The following table collects calculated values of the work function and surface energy for 9 films that contain silicon. Each value was obtained with PBEsol, as implemented in GPAW.

| crystal | crystal structure | film | work function (eV) | surface energy (J/m²) |
|---|---|---|---|---|
| CaSi2(11-20) | CdI2 type | 7.7 Å | 3.9 | 0.88 |
| CoNi2Si6(110) | Immm | 9.3 Å | 5.0 | 1.39 |
| CoNiSi2(100) | P2_1 | 4.4 Å | 4.8 | 1.58 |
| TiMoSi2(100) | P2_1/m | 9.7 Å | 4.0 | 1.85 |
| ZrSi2(001) | Cmcm | 5.5 Å | 4.3 | 1.86 |
| Ru2SiGe(110) | P4/mmm | 4.2 Å | 4.9 | 1.88 |
| Fe2SiGe(010) | Pmn2_1 | 5.5 Å | 4.8 | 2.16 |
| VSi2(0001) | P6_422 | 10.6 Å | 4.2 | 2.40 |
| Ta2NbSi6(001) | C222 | 6.6 Å | 4.3 | 2.62 |

The work function ranges from 3.9 eV for CaSi2(11-20) to 5.0 eV for CoNi2Si6(110). No clear trend connects the surface energy with the work function here.